**A comparison of band gaps among crystals that contain tellurium**

The following table summarises calculated band gaps for 14 crystals that contain tellurium, obtained with r2SCAN+D4 in VASP. The crystal structures used here had been relaxed beforehand with PBE+D3(BJ). Of the quantities in the table, the mean atomic mass is the one that follows from the formula rather than from a calculation.

```
crystal        structure  band gap (eV)  mean atomic mass (u)
Ga4TeSe3            P3m1          0.933                  80.4
Ga2TeSe            P-3m1          0.600                  86.5
Ga2TeSe             P3m1          0.472                  86.5
GaIn3TeSe2S         P31m          0.762                  91.5
GaInTeSe           P-6m2          0.669                  97.8
GaTe               P-6m2          0.450                  98.7
Ga3InTe4            P3m1          0.468                 104.3
GaInTe2              R3m          0.443                 109.9
GaIn3Te4            P3m1          0.387                 115.6
Bi2Sb2Te2Se3S         Cm          0.231                 118.6
InTe               P-6m2          0.601                 121.2
InTe                 R3m          0.533                 121.2
Cd2Sb2Te5          P-3m1          0.000                 122.9
Bi2TeSe             P3m1          0.171                 156.1
```

In these crystals, a larger band gap generally goes along with a lower mean atomic mass. Comparing InTe (P-6m2) with GaTe shows a departure from the tendency: InTe (P-6m2) has the larger band gap (0.601 eV versus 0.450 eV) but the higher mean atomic mass (121.2 u versus 98.7 u).

At 0.933 eV, the band gap of Ga4TeSe3 is largest among these crystals, and at 0.000 eV, that of Cd2Sb2Te5 is smallest. Ga2TeSe (P-3m1) and InTe (P-6m2) have almost the same band gap, 0.600 eV and 0.601 eV, yet their values of the mean atomic mass differ clearly, at 86.5 u and 121.2 u.